### Calculated distance to the site's neighbours and change in volume per atom of point defects in crystals that contain silicon

For this exercise we take 9 point defects in crystals that contain silicon and tabulate their distance to the site's neighbours and change in volume per atom. Every value was calculated with PBE, using VASP.

```
crystal,crystal structure,defect,mean distance to neighbours (Å),change in volume (%)
CoNi4Si10,Immm,10% In,2.6858,5.1
Si7Ge3,Cm,11.1% In,2.5851,1.5
Cr3Si,Pm-3n,25% Ga,2.5590,1.3
SiGe,Cm,"Sb-doped, cell of 36 atoms",2.6418,1.1
Co2NiSi6,Immm,12.5% Cu,2.3941,0.9
HfTaSi,Amm2,8.33% Y,2.9623,0.9
NiSi,Pnma,"Cu-doped, cell of 32 atoms",2.5220,0.7
HfTiSi2,P2_1/m,"As-doped, cell of 32 atoms",2.6796,0.4
TiSi2,Fddd,25% V,2.6373,-2.7
```

No crystal in the table exceeds the change in volume per atom of CoNi4Si10 with 10% In, which is 5.1 %, and none falls below that of TiSi2 with 25% V, which is −2.7 %. Setting the change in volume per atom against the distance to the site's neighbours, we find no consistent pattern in these crystals. Averaged over the 3 crystals that contain nickel, the change in volume per atom comes to 2.2 %, compared with 0.4 % for the rest.